The density of states near the Fermi level, surface energy, work function and mean nearest-neighbour distance given here for 18 films with (111) faces come from PBEsol calculations in the unnamed code.

| crystal | crystal structure | film | DOS within 0.2 eV of the Fermi level (states/eV per atom) | surface energy (J/m²) | work function (eV) | mean nearest-neighbour distance (Å) |
|---|---|---|---|---|---|---|
| Sn(111) | fcc | 11.2 Å | 0.6 | 0.4 | 4.215 | 3.279 |
| AuSn2(111) | fluorite | 11.6 Å | 0.4 | 0.5 | 4.098 | 2.860 |
| IrSn2(111) | fluorite | 14.7 Å | 0.6 | 0.9 | 4.371 | 2.728 |
| Th3Na(111) | Cu3Au type | 8.6 Å | 1.9 | 1.0 | 3.570 | 3.396 |
| Th3Y(111) | Cu3Au type | 8.6 Å | 1.6 | 1.2 | 3.712 | 3.426 |
| Al2Au(111) | antifluorite | 13.9 Å | 0.4 | 1.2 | 4.322 | 2.576 |
| Mg2Sc6O(111) | Fm-3m | 15.6 Å | 1.1 | 1.3 | 3.870 | 2.411 |
| ScAl3(111) | Cu3Au type | 11.8 Å | 0.5 | 1.4 | 4.340 | 2.842 |
| NbCd3(111) | Cu3Au type | 12.2 Å | 1.1 | 1.6 | 4.163 | 2.937 |
| MnPt3(111) | Cu3Au type | 4.5 Å | 1.1 | 2.0 | 5.307 | 2.694 |
| TiPt3(111) | Cu3Au type | 9.0 Å | 0.5 | 2.0 | 5.347 | 2.625 |
| Fe3Pt(111) | Cu3Au type | 4.2 Å | 1.3 | 2.3 | 4.915 | 2.561 |
| AlFe3(111) | Cu3Au type | 8.3 Å | 1.0 | 2.4 | 4.925 | 2.470 |
| HfRh3(111) | Cu3Au type | 4.5 Å | 1.1 | 2.4 | 4.624 | 2.637 |
| MnBe3(111) | Cu3Au type | 5.6 Å | 0.7 | 2.8 | 5.155 | 2.195 |
| Ru(111) | fcc | 15.2 Å | 1.2 | 2.8 | 5.066 | 2.618 |
| VIr3(111) | Cu3Au type | 11.0 Å | 0.8 | 2.9 | 5.410 | 2.591 |
| TaCo3(111) | Cu3Au type | 8.3 Å | 1.6 | 3.1 | 5.000 | 2.474 |

The work function mostly follows the surface energy, being larger in crystals whose surface energy is higher. Th3Y(111) is an exception: its surface energy is higher than that of Sn(111) (1.2 J/m² against 0.4 J/m²), yet its work function is smaller (3.712 eV against 4.215 eV). The work function ranges from 3.570 eV for Th3Na(111) to 5.410 eV for VIr3(111).